We compute the density of states near the Fermi level and degree of spin polarisation near the Fermi level of 15 crystals with the rock-salt structure with PBE, using FLEUR, and collect the results in the table. A relaxation with PBEsol precedes these calculations and fixes the structures.

| crystal | DOS within 0.2 eV of the Fermi level (states/eV per atom) | degree of spin polarisation (%) |
|---|---|---|
| MnSe | 0.587 | 22 |
| GdAs | 0.099 | 39 |
| GdP | 0.102 | 40 |
| GdS | 0.771 | 51 |
| CrN | 1.223 | 63 |
| FeAs | 1.513 | 63 |
| CoO | 2.020 | 70 |
| TmSb | 6.185 | 91 |
| TmAs | 5.963 | 91 |
| TmN | 4.918 | 94 |
| HoBi | 8.900 | 96 |
| HoSb | 8.813 | 97 |
| HoAs | 8.467 | 97 |
| HoP | 8.264 | 98 |
| DyAs | 7.500 | 98 |

Crystals with a higher degree of spin polarisation near the Fermi level mostly have a higher density of states near the Fermi level as well. DyAs and HoBi run against this tendency: DyAs has the higher degree of spin polarisation near the Fermi level of the two (98 % against 96 %), yet its density of states near the Fermi level, 7.500 states/eV per atom, is lower than that of HoBi, 8.900 states/eV per atom. Another exception involves HoP and HoSb. Although the degree of spin polarisation near the Fermi level of HoP is higher (98 % against 97 %), the density of states near the Fermi level of HoP is lower than that of HoSb (8.264 states/eV per atom against 8.813 states/eV per atom). At 8.900 states/eV per atom, the density of states near the Fermi level of HoBi exceeds that of every other crystal here, and at 0.099 states/eV per atom, the density of states near the Fermi level of GdAs falls below all the rest.